## Band gaps for a set of crystals of space group R32 that contain oxygen

For 11 crystals of space group R32 that contain oxygen, the band gaps below were calculated with r2SCAN in VASP 6.6.1. Before these calculations, the crystal structures were relaxed with PBEsol. The mean atomic mass follows directly from the formula and is not a calculated value.

\begin{tabular}{lrr}
\hline
crystal & mean atomic mass (u) & band gap (eV) \\
\hline
LaAlFe2O6 & 37.4 & 0.0 \\
SnSiO3 & 39.0 & 0.0 \\
BaZr3O6 & 50.7 & 0.0 \\
LaFe2BiO6 & 55.6 & 0.0 \\
CaZrCo2O6 & 34.5 & 0.9 \\
Na2NbNO6 & 24.9 & 2.3 \\
RbLiTa2O6 & 55.0 & 2.8 \\
SrSc2ZrO6 & 36.5 & 3.7 \\
AlGaO3 & 28.9 & 4.8 \\
LuAlO3 & 50.0 & 5.3 \\
MgHfO3 & 50.2 & 5.4 \\
\hline
\end{tabular}

Here the band gap does not follow the mean atomic mass in any clear pattern. BaZr3O6 and MgHfO3 have nearly the same mean atomic mass (50.7 u and 50.2 u), but their band gap differs clearly: 0.0 eV against 5.4 eV.